A table of lattice thermal conductivity at 300 K and electronic permittivity for crystals with the spinel structure

In this example we computed the lattice thermal conductivity at 300 K and electronic permittivity of 8 crystals with the spinel structure. Every calculation used PBEsol and was run in VASP.

| crystal | lattice thermal conductivity at 300 K (W/(m K)) | electronic relative permittivity |
|---|---|---|
| ZnAl2S4 | 12 | 6.52 |
| MgAl2S4 | 11 | 5.68 |
| ZnAl2Se4 | 9 | 8.20 |
| Al2CdS4 | 8 | 6.49 |
| MgIn2S4 | 6 | 6.30 |
| Na2MoO4 | 2 | 2.93 |
| Li2MoO4 | 2 | 3.54 |
| K2MoO4 | 1 | 2.84 |

Looking down the lattice thermal conductivity at 300 K column, we found the largest value for ZnAl2S4 (12 W/(m K)) and the smallest for K2MoO4 (1 W/(m K)). The electronic permittivity and the lattice thermal conductivity at 300 K tended to move together. Crystals whose electronic permittivity was higher mostly had a lattice thermal conductivity at 300 K that was higher. Not all crystals followed this. Compared with MgAl2S4, Al2CdS4 had a higher electronic permittivity, 6.49 against 5.68, and still a lower lattice thermal conductivity at 300 K, 8 W/(m K) against 11 W/(m K). Averaged over the 3 crystals that contain molybdenum, the lattice thermal conductivity at 300 K was 2 W/(m K). Averaged over the others, it was 9 W/(m K).